**Calculated mean nearest-neighbour distance, density, density of states near the Fermi level and Fermi velocity for crystals of space group R-3m**

The table below lists the mean nearest-neighbour distance, density, density of states near the Fermi level and Fermi velocity of 13 crystals of space group R-3m, calculated with LDA in CP2K.

```
crystal,mean nearest-neighbour distance (Å),density (g/cm³),DOS within 0.2 eV of the Fermi level (states/eV per atom),mean Fermi velocity (×10⁵ m/s)
VS2,2.309,3.97,0.67,3.393
NiGe,2.443,8.84,0.64,4.322
NaTiS2,2.513,3.31,0.60,3.227
AgAsSe2,2.711,7.02,0.20,5.771
Ca2P,2.793,1.89,0.67,2.783
Cu,2.496,9.50,0.29,10.479
InPb,3.336,9.92,0.44,12.496
MgSiP2,2.471,2.92,0.38,5.886
Cd2TeS,2.793,6.95,0.26,5.557
NaTiSe2,2.642,4.86,0.68,2.877
Ti2AsC,2.247,5.95,0.77,3.011
AgSn,2.892,9.12,0.32,13.077
Ti2CN,2.105,5.40,0.31,6.255
```

The table suggests that the density of states near the Fermi level generally runs against the Fermi velocity: crystals whose Fermi velocity is higher mostly have a density of states near the Fermi level that is lower. Looking closely, InPb and Cd2TeS do not fit the pattern. The Fermi velocity is 12.496 ×10⁵ m/s for InPb and 5.557 ×10⁵ m/s for Cd2TeS, while the density of states near the Fermi level is 0.44 states/eV per atom for InPb and 0.26 states/eV per atom for Cd2TeS, so the density of states near the Fermi level of InPb is higher. A further exception appears when we compare AgSn with AgAsSe2. Although AgSn has a higher Fermi velocity than AgAsSe2, 13.077 ×10⁵ m/s as opposed to 5.771 ×10⁵ m/s, its density of states near the Fermi level is higher, at 0.32 states/eV per atom compared with 0.20 states/eV per atom. Splitting the table into the 4 crystals that contain titanium and those that do not, we find mean values of the Fermi velocity of 3.842 ×10⁵ m/s and 7.085 ×10⁵ m/s respectively. Of the crystals in the table, AgSn has the highest Fermi velocity, 13.077 ×10⁵ m/s, and Ca2P the lowest, 2.783 ×10⁵ m/s.